# Computed elastic constant C12, net spin moment per atom and elastic constant C11 for crystals of space group R-3

Using the unnamed code with PBEsol, the elastic constant C12, net spin moment per atom and elastic constant C11 were calculated for 10 crystals of space group R-3, and the results are collected below.

| crystal | C12 (GPa) | net moment per atom (μB) | C11 (GPa) |
|---|---|---|---|
| MnFeF6 | -28.0 | 1.0 | 49 |
| MgMnC2O6 | 85.7 | 0.5 | 232 |
| MnCoC2O6 | 107.0 | 0.2 | 222 |
| Sr2LaRuO6 | 110.0 | 0.3 | 217 |
| Ca2LaRuO6 | 111.3 | 0.3 | 236 |
| La2MnCdO6 | 126.7 | 0.3 | 236 |
| Ba2LaRuO6 | 136.1 | 0.3 | 171 |
| La2CoCuO6 | 155.4 | 0.2 | 251 |
| La2MnZnO6 | 162.5 | 0.3 | 246 |
| La2MnCoO6 | 162.6 | 0.6 | 246 |

- In terms of elastic constant C11, La2CoCuO6 (251 GPa) and MnFeF6 (49 GPa) mark the two ends of the range.
- The table shows a tendency for elastic constant C12 and elastic constant C11 to increase together: where the elastic constant C12 is higher, the elastic constant C11 is mostly higher.
- Ba2LaRuO6 and MgMnC2O6 run against this tendency. The elastic constant C12 of Ba2LaRuO6 is higher (136.1 GPa against 85.7 GPa), yet its elastic constant C11 is lower (171 GPa against 232 GPa).
- Separating the table into the 7 crystals that contain lanthanum and the rest gives mean values of elastic constant C11 of 229 GPa and 168 GPa, respectively.